Point defects in crystals that contain niobium: density of states near the Fermi level, distance to the site's neighbours and change in volume per atom

Calculations with HSEsol in the unnamed plane-wave code supply the density of states near the Fermi level, distance to the site's neighbours and change in volume per atom of the 6 point defects in crystals that contain niobium shown below.

```
crystal     crystal structure                      defect  DOS within 0.4 eV of the Fermi level (states/eV per atom)  mean distance to neighbours (Å)  change in volume (%)
NbWSi2C4                 P3m1   B-doped, cell of 32 atoms                                                      0.242                           2.0851                  0.88
Nb4Al3                 P6/mmm  Cr-doped, cell of 28 atoms                                                      0.527                           3.0282                 -0.31
Nb2AlMo2C3           P6_3/mmc                     6.25% W                                                      0.350                           2.0604                  0.01
Nb3Pt                   Pm-3n  Cu-doped, cell of 32 atoms                                                      0.777                           2.8144                 -0.45
NbAl3                  I4/mmm  Hg-doped, cell of 36 atoms                                                      0.177                           2.8407                  0.96
Nb3Se4                 P6_3/m  Te-doped, cell of 42 atoms                                                      0.290                           2.7958                  1.40
```

The change in volume per atom generally decreases as the density of states near the Fermi level increases. Where the density of states near the Fermi level is higher, the change in volume per atom is for the most part smaller. An exception is found in Te-doped Nb3Se4 and B-doped NbWSi2C4. The density of states near the Fermi level of Te-doped Nb3Se4 is higher (0.290 states/eV per atom against 0.242 states/eV per atom), but its change in volume per atom, at 1.40 %, is larger than that of B-doped NbWSi2C4, at 0.88 %. The density of states near the Fermi level ranges from 0.177 states/eV per atom for Hg-doped NbAl3 to 0.777 states/eV per atom for Cu-doped Nb3Pt.